Listed below are 7 crystals of four elements with their band gaps, calculated in GPAW at the PBE level. All calculations start from structures relaxed earlier with LDA. Unlike the other columns, the mean atomic mass comes directly from the formula.

```
crystal	band gap (eV)	mean atomic mass (u)
NaLiNb2O6 (R3)	3.2	31
KLaZr2O6 (Pmm2)	3.3	46
LaAl2BiO6 (R32)	2.8	50
TiSnPb2O6 (P4mm)	1.7	68
Ni2PdRuGe4 (Pm)	0.0	77
Ni2PdPtGe4 (Pm)	0.0	89
InBiTeO2 (I4mm)	0.0	97
```

Crystals with a larger band gap tend to have a lower mean atomic mass. The tendency does not hold for KLaZr2O6 compared with NaLiNb2O6. Although the band gap of KLaZr2O6 is larger, at 3.3 eV against 3.2 eV, its mean atomic mass of 46 u is higher than the 31 u of NaLiNb2O6. Measured band gaps are usually larger than those from PBE.